## Computed distance to the site's neighbours and change in volume per atom of point defects in crystals that contain germanium

This memo covers 16 point defects in crystals that contain germanium. For each one the table gives distance to the site's neighbours and change in volume per atom, as calculated with r2SCAN in VASP 6.6.1.

```
crystal,crystal structure,defect,mean distance to neighbours (Å),change in volume (%)
W3Si5Ge,Fmm2,20% In,2.7302,7.61
ThGe2,Cmmm,25% Ba,3.3566,6.54
SiGe3,P-6m2,25% Sb,2.6973,5.46
SiGe2,I-4m2,12.5% Sb,2.6060,4.72
TiSiGe,P2,25% Sc,2.9418,4.02
LiAlGe,half-Heusler,"Sb-doped, cell of 48 atoms",2.7497,1.33
Ge,P6_3/mmc,"Al-doped, cell of 32 atoms",2.4480,0.25
Si5Ge4Sn3,P3m1,"As-doped, cell of 36 atoms",2.5118,0.24
Si5Ge7,P3m1,5% P,2.4237,0.00
Si3GeSnC3,P3m1,"Al-doped, cell of 32 atoms",2.3173,-0.34
SiGe,P-6m2,4.17% P,2.3705,-0.53
PdPtSiGe,Pmn2_1,25% Ga,2.6726,-0.62
Ge2SnTe2Se,P3m1,"Ga-doped, cell of 24 atoms",2.8881,-0.62
Si13Ge,Cm,3.85% P,2.3370,-0.93
Si10GeSn,Cm,10% P,2.3435,-1.38
Si9Ge,I-4,"C-doped, cell of 40 atoms",1.9998,-3.42
```

In most cases a larger distance to the site's neighbours goes along with a larger change in volume per atom. Compare Ga-doped Ge2SnTe2Se with Al-doped Ge: Ga-doped Ge2SnTe2Se has the larger distance to the site's neighbours, 2.8881 Å against 2.4480 Å, and still its change in volume per atom is smaller, -0.62 % against 0.25 %. For change in volume per atom, the range runs from -3.42 % for C-doped Si9Ge up to 7.61 % for W3Si5Ge with 20% In. Although TiSiGe with 25% Sc and Ga-doped Ge2SnTe2Se nearly match in distance to the site's neighbours, at 2.9418 Å and 2.8881 Å, they are well apart in change in volume per atom, at 4.02 % and -0.62 %.